### Calculated volume per atom, formation energy and maximum atomic spin moment, crystals of space group P2_1/m

For 13 crystals of space group P2_1/m I ran PBE+U calculations in VASP 6.6.1. The table gives the resulting volume per atom, formation energy and maximum atomic spin moment. The mean atomic mass follows from the formula alone.

| crystal | mean atomic mass (u) | volume per atom (Å³) | formation energy (eV/atom) | max. spin moment of an atom (μB) |
|---|---|---|---|---|
| GdAu2Sb2 | 159 | 25.2 | -0.467 | 6.9 |
| GdIn4Ir | 135 | 23.6 | -0.370 | 6.9 |
| GdTa3O9 | 65 | 12.9 | -3.516 | 6.8 |
| Rb2VTlO4 | 61 | 21.6 | -2.099 | 0.0 |
| V2FePb2O8 | 54 | 15.8 | -2.036 | 3.7 |
| Fe2OsReO8 | 51 | 11.0 | -1.711 | 4.2 |
| Rb2InFeO4 | 51 | 18.7 | -1.759 | 4.2 |
| CsYCoF6 | 44 | 16.9 | -3.442 | 2.8 |
| YVFeO4 | 37 | 13.2 | -2.734 | 3.7 |
| Ca2NbCrO6 | 32 | 12.0 | -3.103 | 2.9 |
| VMn2CrO6 | 31 | 10.4 | -2.188 | 4.6 |
| NaV3O8 | 25 | 13.3 | -2.348 | 0.0 |
| CrFeP2O8 | 25 | 11.6 | -2.447 | 4.3 |

GdAu2Sb2 has the largest volume per atom in the table, 25.2 Å³. VMn2CrO6 has the smallest, 10.4 Å³. The mean atomic mass and the volume per atom tend to rise together in this table.

One exception: Fe2OsReO8 has a higher mean atomic mass than NaV3O8, 51 u against 25 u, but its volume per atom is smaller, 11.0 Å³ against 13.3 Å³. I also find GdTa3O9 and CsYCoF6 out of line. With 65 u for GdTa3O9 and 44 u for CsYCoF6, GdTa3O9 has the higher mean atomic mass. Its volume per atom, 12.9 Å³, is still smaller than that of CsYCoF6, 16.9 Å³. 10 crystals contain oxygen. Their volume per atom averages 14.1 Å³, against 21.9 Å³ for the remaining ones.